Distance to the site's neighbours and substitution energy of nickel-doped crystals

We calculated the distance to the site's neighbours and substitution energy of 7 nickel-doped crystals with PBEsol, using VASP 6.6.1, and collected the results in the table below.

| crystal | crystal structure | defect | mean distance to neighbours (Å) | substitution energy (eV) |
|---|---|---|---|---|
| Al7Co | P-1 | Ni-doped, cell of 32 atoms | 2.7057 | −0.18 |
| Zn11Ir2 | I-43m | Ni-doped, cell of 26 atoms | 2.5824 | −0.05 |
| BaAl9Fe2 | P6/mmm | Ni-doped, cell of 24 atoms | 2.4752 | −0.74 |
| CoP | Pnma | Ni-doped, cell of 32 atoms | 2.4286 | 0.59 |
| LaRuSi | P4/nmm | Ni-doped, cell of 24 atoms | 2.4029 | 0.16 |
| VCu3Se4 | P-43m | Ni-doped, cell of 32 atoms | 2.3146 | 0.24 |
| ZrO2 | P2_1/c | Ni-doped, cell of 24 atoms | 2.0842 | 10.18 |

As a rule, a higher substitution energy comes with a smaller distance to the site's neighbours here, with some exceptions. Ni-doped Al7Co and Ni-doped BaAl9Fe2 run the other way. The substitution energy of Ni-doped Al7Co, at −0.18 eV, is higher than the −0.74 eV of Ni-doped BaAl9Fe2, yet the distance to the site's neighbours of Ni-doped Al7Co is larger, at 2.7057 Å against 2.4752 Å. By distance to the site's neighbours, Ni-doped Al7Co comes out on top with 2.7057 Å and Ni-doped ZrO2 at the bottom with 2.0842 Å.